**The minimum direct gap and effective electron mass of crystals that contain copper**

We computed the minimum direct gap and effective electron mass of 8 crystals that contain copper at the PBEsol level in GPAW 26.7.0, and the table gathers the values. The mean atomic mass is not produced by the calculations but is fixed by the formula.

```
crystal             minimum direct gap (eV)  mean atomic mass (u)  electron mass (mₑ)
Cu5AuI6 (P3m1)                         0.77                106.34                0.13
Hf2CoCuGe2 (R3m)                       0.96                104.12                0.47
Cs2CuBiBr6 (Fm-3m)                     1.50                101.78                0.28
MgCuAgSiSe4 (I-4)                      0.65                 67.46                0.11
CuInS2 (P6_3/mmc)                      1.10                 60.62                0.21
Cu4BrCl3 (P3m1)                        0.50                 55.05                0.18
ZnGa2CdCu2S6 (P1)                      0.46                 53.06                0.11
Cu2GeO2 (C2/c)                         1.30                 46.34                0.46
```

On the whole, the effective electron mass rises with the minimum direct gap. Compare Cs2CuBiBr6 and Hf2CoCuGe2. Cs2CuBiBr6 has the larger minimum direct gap, 1.50 eV against 0.96 eV, yet the effective electron mass of Cs2CuBiBr6, at 0.28 mₑ, is smaller than the 0.47 mₑ of Hf2CoCuGe2. The minimum direct gap ranges from 0.46 eV for ZnGa2CdCu2S6 to 1.50 eV for Cs2CuBiBr6.